Crystals that contain aluminium and their calculated bulk modulus, maximum zone-centre phonon frequency without LO shift, longitudinal speed of sound and Debye temperature

The following table reports calculated values of the bulk modulus, maximum zone-centre phonon frequency without LO shift, longitudinal speed of sound and Debye temperature for 19 crystals that contain aluminium, obtained at the MACE-MPA-0 level in MACE 0.3.16.

```
crystal             structure  bulk modulus (GPa)  max. phonon at Γ, no LO shift (cm⁻¹)  longitudinal speed of sound (km/s)  elastic Debye temperature (K)
AlGaInAs3                Imm2                  62                                   328                                4.54                            269
Al4Sb2AsP                  Pm                  66                                   383                                5.34                            323
AlNO4                  P3_221                  83                                   968                                7.08                            600
Al4Ga3As3P4               R3m                  85                                   413                                6.20                            398
LaAl7Au3                 R-3c                 109                                   327                                4.94                            336
AlIn3O6                    Cm                 110                                   671                                5.39                            389
ScAlBi2O6                C2/m                 111                                   704                                5.26                            435
TiAlCu                   Imma                 121                                   425                                6.43                            497
TiAlCoCu                 Pmmm                 149                                   336                                5.97                            426
AlFe6Ge2                P-62m                 151                                   355                                5.14                            314
AlGaO3       cubic perovskite                 151                                   753                                7.26                            600
ZrAl2O5                  Cmcm                 153                                   816                                7.86                            622
Lu2ScAlO6               P-6m2                 162                                   783                                6.13                            473
Al3CoNiCu                P3m1                 164                                   325                                6.47                            477
Al2SiSnO6                  R3                 173                                   758                                7.26                            549
Al2CoPt3                 P4mm                 173                                   267                                4.17                            264
Al2SnO5                  Cmcm                 174                                   819                                7.74                            611
LuTa2AlO8                  P2                 182                                   799                                5.67                            410
ScAlN2                 P4/mmm                 225                                   553                               10.28                            931
```

The data suggest that the longitudinal speed of sound is generally higher in crystals whose Debye temperature is higher. A counterexample is provided by ScAlBi2O6, whose Debye temperature is higher than that of Al4Ga3As3P4 (435 K against 398 K) while its longitudinal speed of sound is lower (5.26 km/s against 6.20 km/s). Of the crystals in the table, ScAlN2 has the highest Debye temperature, at 931 K, while Al2CoPt3 has the lowest, at 264 K.